Computed values of mean nearest-neighbour distance and density: crystals of space group R3m

The table lists mean nearest-neighbour distance and density for 19 crystals of space group R3m, calculated with GFN1-xTB in tblite. The mean atomic mass is not a calculated result. It follows from the chemical formula.

```
crystal	mean atomic mass (u)	mean nearest-neighbour distance (Å)	density (g/cm³)
CdPb3Te2Se2	143	2.9907	8.618
HfTi4C2N3	44	2.0927	7.413
Ti3V2CN4	31	2.0167	6.086
Ti3V2C2N3	31	2.0277	5.947
TiVCN	31	2.0278	5.928
Ge5Sn2Pb	101	2.5906	5.918
GaIn6As6P	89	2.5828	5.435
AlGa2In2As5	77	2.4871	5.243
Ga7As5N2	64	2.2961	5.091
In7As3P4	82	2.5883	5.035
In4BAs2P3	71	2.4280	4.876
AlGa6As7	69	2.4801	4.852
Ti3C2	34	2.1062	4.800
Si6Ge2PbC5	42	2.0434	4.459
Al3BAs4	49	2.2791	4.155
Si9Sn5	60	2.4866	3.981
Al4As3N	43	2.2426	3.742
SiGe	50	2.4659	3.613
Si6Sn	41	2.4464	2.926
```

The largest mean nearest-neighbour distance in the table belongs to CdPb3Te2Se2 (2.9907 Å), the smallest mean nearest-neighbour distance to Ti3V2CN4 (2.0167 Å). A higher mean atomic mass mostly goes with a larger mean nearest-neighbour distance in this set. Against the trend, HfTi4C2N3, although its mean atomic mass (44 u) is higher than that of Si6Sn (41 u), has a mean nearest-neighbour distance of 2.0927 Å, which is smaller than the 2.4464 Å of Si6Sn. Mean atomic mass: 71 u (In4BAs2P3) against 60 u (Si9Sn5). Mean nearest-neighbour distance: 2.4280 Å (In4BAs2P3) against 2.4866 Å (Si9Sn5). Here too the mean atomic mass of In4BAs2P3 is higher and its mean nearest-neighbour distance is smaller, contrary to the tendency. Not all of the crystals listed are necessarily obtainable, and calculations of this kind cannot decide this. Some exist only on paper.